For this table we calculated the density and lattice parameter a of 10 crystals of space group P321 that contain oxygen, using PBEsol as implemented in GPAW 26.7.0. Mean atomic masses are taken from the formulas and are not part of the calculated output.

```
crystal  density (g/cm³)   a (Å)  mean atomic mass (u)
SiCO4              2.528  4.4280                  17.3
Si3GeO8            2.415  5.0667                  23.7
SiGeO4             2.701  5.1038                  27.5
TiGeO4             2.628  5.2927                  30.7
TiSiO4             2.041  5.3228                  23.3
SnSiO4             2.965  5.3356                  35.1
GeSnO4             3.466  5.3472                  42.6
ZrSiO4             2.476  5.3528                  30.6
HfSiO4             3.662  5.3556                  45.1
HfGeO4             4.069  5.4060                  52.5
```

If you sort by lattice parameter a, HfGeO4 comes out on top with 5.4060 Å, while SiCO4 sits at the bottom with 4.4280 Å. There is a general trend in the table for the lattice parameter a to be larger where the mean atomic mass is higher.

One exception is SiGeO4. Its mean atomic mass is higher than that of TiSiO4 (27.5 u against 23.3 u), yet its lattice parameter a is smaller (5.1038 Å against 5.3228 Å). The lattice parameter a increases step by step through TiSiO4 5.3228 Å, ZrSiO4 5.3528 Å, HfSiO4 5.3556 Å, a series in which only one element changes, down a single group.